For 14 crystals of two elements, the maximum zone-centre phonon frequency without LO shift and density were calculated with PBE+D3, using Quantum ESPRESSO 7.5. The results are given in the table below.

| crystal | structure | max. phonon at Γ, no LO shift (cm⁻¹) | density (g/cm³) |
|---|---|---|---|
| AuCl | wurtzite | 306.8 | 8.5 |
| InSb | zinc blende | 170.1 | 5.5 |
| Mg2Pb | antifluorite | 200.7 | 5.3 |
| SrTe | rock salt | 116.5 | 4.8 |
| SrSe | rock salt | 133.7 | 4.5 |
| AlAs | zinc blende | 352.9 | 3.7 |
| Mg2Sn | antifluorite | 214.3 | 3.6 |
| BN | zinc blende | 1037.5 | 3.5 |
| AlN | P6_3/mmc | 692.0 | 3.5 |
| MgS | rock salt | 238.4 | 2.7 |
| AlP | zinc blende | 434.6 | 2.3 |
| Na2O | Pn-3m | 434.8 | 1.6 |
| KH | rock salt | 455.6 | 1.5 |
| Li2O | Pn-3m | 781.6 | 1.4 |

- The density ranges from 1.4 g/cm³ for Li2O to 8.5 g/cm³ for AuCl.
- Crystals with a higher density tend to have a lower maximum zone-centre phonon frequency without LO shift.
- One exception concerns AuCl and SrSe. The density is higher for AuCl (8.5 g/cm³) than for SrSe (4.5 g/cm³), while the maximum zone-centre phonon frequency without LO shift of AuCl, at 306.8 cm⁻¹, is higher than that of SrSe, at 133.7 cm⁻¹.